## Calculated surface energy and mean nearest-neighbour distance of films that contain niobium

For 14 films that contain niobium, the surface energy and mean nearest-neighbour distance were calculated with PET-OMAD-S using UPET 0.3.1, and the results are collected below.

```
crystal              crystal structure    film  surface energy (J/m²)  mean nearest-neighbour distance (Å)
NbW2(100)                       I4/mmm   4.8 Å                    3.6                                 2.65
NbMo(110)                    CsCl type  13.6 Å                    2.7                                 2.72
Nb2AsP(100)                       Imm2   6.8 Å                    2.5                                 2.48
NbW(100)                          Cmmm  11.3 Å                    3.3                                 2.70
HfNbCN(11-20)                      R3m   9.6 Å                    3.0                                 2.14
Zr3HfNb2C3N3(10-10)               P31m   9.5 Å                    3.0                                 2.14
NbWSi4(100)                       C2/m   4.0 Å                    2.2                                 2.56
HfTaNbC3(010)                     Imm2  11.2 Å                    1.7                                 2.18
Ta4NbC5(100)                      C2/m  13.7 Å                    3.7                                 2.13
Nb4CN2(100)                     I4/mmm  11.1 Å                    1.6                                 2.12
YNbSi4(010)                       Amm2   7.3 Å                    1.6                                 2.53
Nb3Al8(100)                       C2/m   4.6 Å                    2.0                                 2.67
Nb2WCN2(11-20)                    P3m1   5.9 Å                    3.0                                 2.08
Nb3CN2(010)                       Immm   8.8 Å                    1.3                                 2.13
```

The highest surface energy in the table belongs to Ta4NbC5(100) (3.7 J/m²), the lowest surface energy to Nb3CN2(010) (1.3 J/m²). Compared across the table, mean nearest-neighbour distance and surface energy follow no evident pattern. For HfNbCN(11-20) and Nb4CN2(100), the mean nearest-neighbour distance is almost the same, 2.14 Å and 2.12 Å, whereas the surface energy is clearly different, 3.0 J/m² and 1.6 J/m². The 4 crystals that contain tungsten have a mean surface energy of 3.0 J/m², the others one of 2.3 J/m².